Mean nearest-neighbour distance, formation energy, density of states near the Fermi level and c-axis Drude plasma energy across a set of crystals that contain iridium

In this section we turn to 7 crystals that contain iridium, whose mean nearest-neighbour distance, formation energy, density of states near the Fermi level and c-axis Drude plasma energy were calculated with PBEsol using VASP and are set out in the table below.

\begin{tabular}{lrrrrr}
\hline
crystal & structure & mean nearest-neighbour distance (Å) & formation energy (eV/atom) & DOS within 0.2 eV of the Fermi level (states/eV per atom) & c-axis Drude plasma energy (eV) \\
\hline
TiTaIr2 & P4/mmm & 2.684 & -0.732 & 0.639 & 4.11 \\
CuIr & P4/mmm & 2.623 & 0.280 & 1.494 & 6.26 \\
AlCoIr2 & P3m1 & 2.514 & -0.158 & 1.121 & 4.18 \\
CuAgIrRu & P3m1 & 2.629 & 0.182 & 0.761 & 5.00 \\
NiIrRu & I4mm & 2.585 & 0.057 & 1.316 & 5.87 \\
IrRu5 & P-6m2 & 2.626 & -0.020 & 0.808 & 8.00 \\
LiIr & WC type & 2.638 & -0.195 & 0.635 & 0.51 \\
\hline
\end{tabular}

The c-axis Drude plasma energies range from 0.51 eV for LiIr up to 8.00 eV for IrRu5. The formation energy and the c-axis Drude plasma energy tend to go together: where the formation energy is higher, the c-axis Drude plasma energy is mostly higher as well. The tendency does not hold everywhere. Compared with IrRu5, CuAgIrRu has the higher formation energy (0.182 eV/atom against -0.020 eV/atom) but a c-axis Drude plasma energy that is lower, 5.00 eV against 8.00 eV. Grouping the crystals shows a mean c-axis Drude plasma energy of 6.29 eV for the 3 that contain ruthenium, set against 3.77 eV for all the others.